Each row of the table is one of 10 crystals of space group P31m that contain oxygen. The columns hold volume per atom, lattice parameter c and band gap, and these were computed in the unnamed code with r2SCAN.

```
crystal     volume per atom (Å³)   c (Å)  band gap (eV)
Mg2Zn3CdO6                12.438  5.2321          1.737
Mg3Zn2CdO6                12.478  5.2362          1.834
MgZn3Cd2O6                13.170  5.3949          1.135
MgCd3Cu2O6                13.839  5.4712          0.000
MgCd3Co2O6                13.925  5.6143          0.000
MgZn2Cd3O6                13.938  5.6260          0.768
K3As5O9                   19.807  5.5791          3.515
Rb3As5O9                  20.834  5.7495          3.574
Na6S5O                    21.014  5.2939          1.330
Cs3As5O9                  22.683  6.0429          3.672
```

The lattice parameter c is largest for Cs3As5O9 (6.0429 Å) and smallest for Mg2Zn3CdO6 (5.2321 Å). For most crystals here, the lattice parameter c and the volume per atom change in the same direction. A larger lattice parameter c usually comes with a larger volume per atom.

MgCd3Co2O6 and Na6S5O go against this tendency. MgCd3Co2O6 has the larger lattice parameter c of the two (5.6143 Å and 5.2939 Å), but its volume per atom of 13.925 Å³ is smaller than that of Na6S5O, which is 21.014 Å³. Averaged over the 3 crystals that contain arsenic, the lattice parameter c is 5.7905 Å. Averaged over all other crystals, it is 5.4098 Å.